Calculated with PBE in Quantum ESPRESSO 7.5, the defect formation energy, maximum shift of a host atom and gap between filled and empty levels of 6 point defects in crystals that contain germanium are collected in the table below.

| crystal | crystal structure | defect | defect formation energy (eV) | max. shift of a host atom (Å) | gap between filled and empty levels (eV) |
|---|---|---|---|---|---|
| Si7Ge2Sn | R3m | F interstitial, cell of 31 atoms | -1.8 | 0.1 | 0.00 |
| Mg2TiGeO6 | R3 | Mg-on-Ge antisite, cell of 40 atoms | 2.0 | 0.2 | 0.02 |
| SiGeO4 | Cmmm | O vacancy (next to 2 Ge and 1 Si), cell of 23 atoms | 4.3 | 0.2 | 1.99 |
| GeO2 | P4_2/mnm | Li interstitial, cell of 25 atoms | 0.1 | 0.1 | 0.00 |
| Si3GeO8 | Cmmm | O vacancy (site 2 of 3), cell of 23 atoms | 4.9 | 0.4 | 2.91 |
| Si3Ge3N8 | R3 | Si vacancy, cell of 27 atoms | 9.6 | 0.3 | 0.06 |

Where the maximum shift of a host atom is larger, the gap between filled and empty levels tends to be larger too. Not every pair follows this. For the Si vacancy in Si3Ge3N8, the maximum shift of a host atom is larger than for the O vacancy in SiGeO4 (0.3 Å against 0.2 Å), but the gap between filled and empty levels is smaller (0.06 eV against 1.99 eV).

Neutral defects are assumed throughout, and the energies are for exchange of atoms with the pure elements.